This memo covers 14 crystals of space group P3m1 that contain sulfur. Their band gaps were calculated with FLEUR MaX-R8.1 using PBEsol, and the results are tabulated below. Relaxed structures from r2SCAN served as the starting point for these calculations. Mean atomic mass is included for reference. It is set by the formula and is not a calculated quantity.

```json
[
  {"crystal": "ZnHg2S3", "mean atomic mass (u)": 93.8, "band gap (eV)": 0.0},
  {"crystal": "Cd3TeS2", "mean atomic mass (u)": 88.2, "band gap (eV)": 0.0},
  {"crystal": "Cd3Hg3SeS5", "mean atomic mass (u)": 98.2, "band gap (eV)": 0.0},
  {"crystal": "Hg2SeS", "mean atomic mass (u)": 128.1, "band gap (eV)": 0.0},
  {"crystal": "ZnHgTeS", "mean atomic mass (u)": 106.4, "band gap (eV)": 0.0},
  {"crystal": "Hg4Se3S", "mean atomic mass (u)": 133.9, "band gap (eV)": 0.0},
  {"crystal": "Zn3TeS2", "mean atomic mass (u)": 64.6, "band gap (eV)": 0.2},
  {"crystal": "Cd4Se3S", "mean atomic mass (u)": 89.8, "band gap (eV)": 0.5},
  {"crystal": "Zn2CdSe2S", "mean atomic mass (u)": 72.2, "band gap (eV)": 1.0},
  {"crystal": "CdPbS2", "mean atomic mass (u)": 95.9, "band gap (eV)": 1.1},
  {"crystal": "Zn4Se3S", "mean atomic mass (u)": 66.3, "band gap (eV)": 1.3},
  {"crystal": "ScAgS2", "mean atomic mass (u)": 54.2, "band gap (eV)": 1.4},
  {"crystal": "MgZn2CdS4", "mean atomic mass (u)": 49.5, "band gap (eV)": 1.6},
  {"crystal": "La2HSeSF", "mean atomic mass (u)": 68.1, "band gap (eV)": 1.8}
]
```

In the series Zn4Se3S 1.3 eV, Cd4Se3S 0.5 eV, Hg4Se3S 0.0 eV, one element is replaced by the next one down its group, and the band gap decreases every time. On the whole, crystals with a larger band gap have a lower mean atomic mass. This does not hold for every pair. CdPbS2 has the larger band gap (1.1 eV against 0.0 eV for Cd3TeS2), yet its mean atomic mass is higher: 95.9 u against 88.2 u. Splitting the table, the 5 crystals that contain mercury give a mean band gap of 0.0 eV and the others 1.0 eV.

Band gaps calculated with PBEsol are usually smaller than measured ones.